This table lists the band gaps of 15 crystals of three elements. The values were calculated with HSE06 in VASP. The atomic positions and cells were relaxed with r2SCAN beforehand. The mean atomic mass column was not calculated. It comes from the formula of each crystal.

```
crystal,band gap (eV),mean atomic mass (u)
Ti3AlN4 (Pm-3m),0.0,28.3
Al4NiCu (C2/m),0.0,38.4
SrPb3O4 (Pm-3m),0.0,96.7
SrAl2Bi2 (P6_3/mmc),0.0,111.9
Ga2SnTe (I-42d),0.6,96.4
BaSbH (R3m),0.9,86.7
Si2BP (I-42d),1.0,24.5
TiGaAu (half-Heusler),1.0,104.9
In5AsP4 (Imm2),1.2,77.3
GaCuSe2 (I-42d),1.4,72.8
Zn3HgTe4 (P-43m),1.6,113.4
BaCuF3 (cubic perovskite),1.7,51.6
Ga2TeSe2 (P1),2.0,85.0
GaAl3As4 (R3m),2.1,56.3
SnPbO3 (cubic perovskite),3.1,74.8
```

I could not find a clear trend between the band gap and the mean atomic mass in this table.